Here we compare 6 crystals that contain sulfur. We calculate their elastic constant C44, basal-plane lattice thermal conductivity at 300 K, volume per atom and band gap with PBEsol, using VASP 6.6.1.

```
crystal            C44 (GPa)  basal-plane lattice thermal conductivity at 300 K (W/(m K))  volume per atom (Å³)  band gap (eV)
CsKS (P4/nmm)            6.2                                                            1                  34.7          2.353
InAsS4 (I-4)            16.6                                                            1                  25.1          1.685
CdPb2Te2S (P-3m1)       25.3                                                            1                  28.5          0.203
AlPS4 (I-4)             26.9                                                            5                  21.9          2.151
Al2HgS4 (I-4)           32.6                                                            3                  22.1          2.164
In2CuAsS2 (I-4m2)       32.7                                                            7                  23.1          0.000
```

We find the highest elastic constant C44 for In2CuAsS2, at 32.7 GPa, and the lowest elastic constant C44 for CsKS, at 6.2 GPa. The elastic constant C44 and the basal-plane lattice thermal conductivity at 300 K mostly go up together in this table. Al2HgS4 and AlPS4 break the tendency. The elastic constant C44 is higher for Al2HgS4 (32.6 GPa, against 26.9 GPa), while the basal-plane lattice thermal conductivity at 300 K is lower for Al2HgS4 (3 W/(m K), against 5 W/(m K)).